# Debye temperature, Poisson's ratio, elastic constant C12 and longitudinal speed of sound in a set of crystals that contain platinum

The 7 crystals that contain platinum in the table below are compared by their Debye temperature, Poisson's ratio, elastic constant C12 and longitudinal speed of sound, which were computed with CP2K 2026.2 at the optB88-vdW level.

```
crystal	elastic Debye temperature (K)	Poisson's ratio	C12 (GPa)	longitudinal speed of sound (km/s)
Pt2NCl (P-4m2)	230.2	0.3763	63.78	3.9
PtP2 (Pa-3)	477.7	0.2141	59.21	6.1
K2PtH4 (I4/mmm)	200.0	0.2888	11.87	2.9
Cs2PtI6 (Fm-3m)	110.2	0.2817	10.99	2.1
ScPt3 (Cu3Au type)	316.0	0.2993	155.81	4.5
Rb2PtH4 (I4/mmm)	164.8	0.2951	10.96	2.5
ScPt (CsCl type)	252.7	0.3628	123.32	4.2
```

At 477.7 K, the Debye temperature of PtP2 is the highest in the table, whereas Cs2PtI6 has the lowest Debye temperature, with 110.2 K. Every crystal keeps its place in the order whether the table is sorted by longitudinal speed of sound or by Debye temperature.